The table below lists degree of spin polarisation near the Fermi level and maximum atomic spin moment for 6 crystals of space group P4/mmm, all calculated with WC in ABINIT 10.8.3. All structures were first relaxed with PBEsol.

| crystal | degree of spin polarisation (%) | max. spin moment of an atom (μB) |
|---|---|---|
| CoSi | 9.14 | 0.449 |
| MnCo | 33.71 | 0.928 |
| HfCrC2 | 60.48 | 1.720 |
| CoAg | 71.68 | 1.783 |
| CoPt | 62.02 | 1.858 |
| CoPd | 76.30 | 1.906 |

The degree of spin polarisation near the Fermi level ranges from 9.14 % for CoSi to 76.30 % for CoPd. A larger maximum atomic spin moment goes, on the whole, with a higher degree of spin polarisation near the Fermi level. CoPt runs against this tendency: its maximum atomic spin moment of 1.858 μB is larger than that of CoAg (1.783 μB), yet its degree of spin polarisation near the Fermi level, 62.02 %, is lower than the 71.68 % of CoAg.